### Effective electron mass, minimum direct gap and formation energy of crystals of space group Pm

Calculated values of effective electron mass, minimum direct gap and formation energy are reported here for 12 crystals of space group Pm. They were obtained with SIESTA 5.4.2 at the PBE level. Unlike the other columns, the mean atomic mass is obtained from the formula alone and not from the calculations.

| crystal | electron mass (mₑ) | minimum direct gap (eV) | mean atomic mass (u) | formation energy (eV/atom) |
|---|---|---|---|---|
| Zn3CdTe3S | 0.10 | 0.9 | 90.43 | -0.4506 |
| HfSn2N4 | 0.22 | 0.7 | 67.42 | -0.3716 |
| La2LuYO6 | 1.18 | 4.1 | 63.77 | -3.5911 |
| BaZr2PbO6 | 0.69 | 3.5 | 62.30 | -2.9834 |
| AlGa3In2N6 | 0.11 | 0.7 | 45.82 | -0.5208 |
| YBiH2O4 | 0.52 | 3.0 | 45.49 | -1.9055 |
| Ge5SnN8 | 0.20 | 1.1 | 42.42 | 0.0511 |
| MgZn2CdO4 | 0.17 | 0.9 | 41.43 | -1.6311 |
| YAl2InN4 | 0.21 | 1.7 | 39.21 | -1.1167 |
| LaYH2O4 | 0.54 | 4.0 | 36.73 | -2.6511 |
| Si5SnC6 | 0.30 | 1.2 | 27.60 | 0.0135 |
| RbNaH2O2 | 0.51 | 2.5 | 23.75 | -1.3344 |

The minimum direct gap and the effective electron mass are positively correlated in this set, in that a larger minimum direct gap usually goes together with a larger effective electron mass. The trend does not hold for Zn3CdTe3S and HfSn2N4. The minimum direct gap is larger for Zn3CdTe3S (0.9 eV) than for HfSn2N4 (0.7 eV), but the effective electron mass of Zn3CdTe3S, 0.10 mₑ, is smaller than the 0.22 mₑ of HfSn2N4. Taking the 6 entries that contain oxygen separately, we obtain a mean effective electron mass of 0.60 mₑ, against 0.19 mₑ for the rest of the table.

Whether each of these crystals can actually be prepared is not addressed by the calculations, and several exist only as theoretical structures.